In this exercise we look at 16 point defects in crystals that contain magnesium. For each one, the distance to the site's neighbours, maximum gap near the Fermi level and change in volume per atom were calculated with r2SCAN, using the unnamed plane-wave code.

| crystal | crystal structure | defect | mean distance to neighbours (Å) | max. gap near the Fermi level (eV) | change in volume (%) |
|---|---|---|---|---|---|
| MgGeO3 | R-3 | 16.7% S | 2.52 | 3.700 | 21.109 |
| MgGa2SiN4 | I-42m | In-doped, cell of 40 atoms | 2.12 | 3.101 | 1.685 |
| Mg3ZnO4 | P2/m | Ga-doped, cell of 32 atoms | 2.11 | 3.063 | 1.692 |
| Mg2SeS | R3m | Cl-doped, cell of 32 atoms | 2.64 | 3.061 | 0.699 |
| Mg2ZnSe2S | Cmc2_1 | Cu-doped, cell of 48 atoms | 2.37 | 2.594 | -0.211 |
| MgSc2GeO6 | P2_1/c | P-doped, cell of 40 atoms | 2.40 | 1.897 | 5.726 |
| MgZn6Te7 | R3m | Al-doped, cell of 42 atoms | 2.69 | 1.617 | 1.047 |
| Mg3BN3 | P6_3/mmc | Ga-doped, cell of 56 atoms | 1.73 | 1.605 | 1.540 |
| MgZn3Hg2S6 | Cm | Ga-doped, cell of 24 atoms | 2.32 | 1.365 | 1.679 |
| MgSiP2 | I-42d | Ag-doped, cell of 40 atoms | 2.51 | 1.169 | -0.487 |
| MgHfIn2O6 | P-3m1 | Bi-doped, cell of 40 atoms | 2.41 | 1.038 | 2.853 |
| MgZn3Cd2O6 | Cm | In-doped, cell of 36 atoms | 2.07 | 0.851 | 0.338 |
| Mg2Pb4Se3S3 | Cm | Sb-doped, cell of 24 atoms | 3.06 | 0.545 | 1.625 |
| MgZn4O5 | R3m | 25% Ga | 1.96 | 0.483 | 2.666 |
| Mg2Ge | antifluorite | Li-doped, cell of 48 atoms | 2.78 | 0.462 | -0.165 |
| Mg2InSbN4 | Pmn2_1 | Cu-doped, cell of 32 atoms | 2.06 | 0.388 | -0.385 |

If we sort by distance to the site's neighbours, Sb-doped Mg2Pb4Se3S3 comes out on top with 3.06 Å and Ga-doped Mg3BN3 ends up last with 1.73 Å. Plotting maximum gap near the Fermi level against distance to the site's neighbours for this table would show a scatter without a clear trend. Look at Cl-doped Mg2SeS next to Al-doped MgZn6Te7: a distance to the site's neighbours of 2.64 Å against 2.69 Å is hardly a difference, but a maximum gap near the Fermi level of 3.061 eV against 1.617 eV clearly is.